# Density and volume per atom for a set of crystals of space group P-6m2

Using PBE in VASP 6.6.1, we obtained the density and volume per atom of 16 crystals of space group P-6m2. The table shows them. The mean atomic mass comes from the chemical formula, not from the calculations.

\begin{tabular}{lrrr}
\hline
crystal & density (g/cm³) & volume per atom (Å³) & mean atomic mass (u) \\
\hline
K3Ge & 1.5 & 53.0 & 47 \\
K5Au & 1.6 & 69.6 & 65 \\
Al3BN2 & 1.9 & 17.8 & 20 \\
Mg3Si & 2.0 & 20.5 & 25 \\
LiSi2B3 & 2.1 & 12.4 & 16 \\
Si3B2C2 & 2.6 & 11.8 & 19 \\
Al2GaP3 & 3.4 & 17.7 & 36 \\
Ti2B3 & 4.1 & 10.3 & 26 \\
Ti2C & 4.6 & 12.9 & 36 \\
MgZr2N & 5.1 & 18.0 & 55 \\
Sn2TeS & 5.6 & 29.2 & 99 \\
Si2Sn3 & 5.8 & 23.7 & 82 \\
ZrNb2N3 & 6.3 & 14.0 & 53 \\
ZnCd4S & 6.4 & 23.7 & 91 \\
Li2W & 6.7 & 16.3 & 66 \\
Ho3N & 7.2 & 29.3 & 127 \\
\hline
\end{tabular}

A trend links the two properties. When the density is higher, the mean atomic mass is usually higher as well. Ti2B3 and K5Au go against this trend. The density of Ti2B3 is higher (4.1 g/cm³ against 1.6 g/cm³). Yet its mean atomic mass is lower: 26 u against 65 u. K5Au has heavier atoms than Ti2B3, yet a lower density. Its volume per atom of 69.6 Å³, against 10.3 Å³ for Ti2B3, accounts for this. Another exception involves Si3B2C2 and K3Ge. Si3B2C2 has the higher density, with 2.6 g/cm³ compared with 1.5 g/cm³ for K3Ge. Even so, its mean atomic mass of 19 u is lower than the 47 u of K3Ge. Although the atoms of K3Ge are heavier on average, K3Ge has the lower density. Its atoms occupy more space, 53.0 Å³ against 11.8 Å³ for Si3B2C2. This fully explains the difference. The density is highest for Ho3N, at 7.2 g/cm³, and lowest for K3Ge, at 1.5 g/cm³. The 4 crystals that contain boron have a mean density of 2.7 g/cm³. The others have a mean of 4.7 g/cm³. Volumes from PBE tend to be slightly too large, so densities come out slightly too low.